### Results for phosphorus vacancies: outward shift of the neighbours, maximum gap near the Fermi level and maximum shift of a host atom

Calculations with PBE, performed in the unnamed code, provide the outward shift of the neighbours, maximum gap near the Fermi level and maximum shift of a host atom of the 12 phosphorus vacancies tabulated below.

| crystal | crystal structure | defect | mean outward shift of neighbours (Å) | max. gap near the Fermi level (eV) | max. shift of a host atom (Å) |
|---|---|---|---|---|---|
| AgBiP2Se6 | – | P vacancy (site 1 of 2), sheet, cell of 29 atoms | -0.49 | 0.62 | 1.03 |
| GaInSbP | P222_1 | P vacancy, cell of 31 atoms | 0.13 | 0.31 | 0.71 |
| AlGa4In3P8 | Pm | P vacancy (site 8 of 8), cell of 31 atoms | -0.10 | 0.31 | 0.60 |
| GaInAsP | Cm | P vacancy (next to 4 Ga), cell of 35 atoms | -0.08 | 0.26 | 0.59 |
| SiP | – | P vacancy (site 2 of 3), sheet, cell of 35 atoms | -0.17 | 0.47 | 0.58 |
| Al2GaIn2P5 | Pm | P vacancy (site 8 of 10), cell of 39 atoms | -0.17 | 0.45 | 0.54 |
| In4As3P | Cmm2 | P vacancy, cell of 31 atoms | -0.13 | 0.53 | 0.53 |
| GaInP2 | Pmn2_1 | P vacancy (next to 1 Ga and 3 In), −2.25% biaxial strain in the (001) plane, cell of 31 atoms | -0.23 | 0.40 | 0.47 |
| Al3As2P | P3m1 | P vacancy, cell of 53 atoms | -0.13 | 0.64 | 0.46 |
| In6AsP5 | C222 | P vacancy (site 3 of 3), cell of 23 atoms | -0.11 | 0.34 | 0.45 |
| AlGa4P5 | Imm2 | P vacancy (next to 2 Al and 2 Ga), cell of 29 atoms | -0.20 | 0.62 | 0.23 |
| InP | zinc blende | P vacancy, cell of 31 atoms | -0.21 | 0.82 | 0.21 |

In general, the maximum gap near the Fermi level is smaller where the outward shift of the neighbours is larger. A counterexample is provided by the P vacancy in Al3As2P and the P vacancy in GaInP2. The former has the larger outward shift of the neighbours, -0.13 Å as opposed to -0.23 Å, but the larger maximum gap near the Fermi level, 0.64 eV as opposed to 0.40 eV. Separating out the 6 crystals that contain gallium gives a mean maximum gap near the Fermi level of 0.39 eV for this subset and 0.57 eV for the others.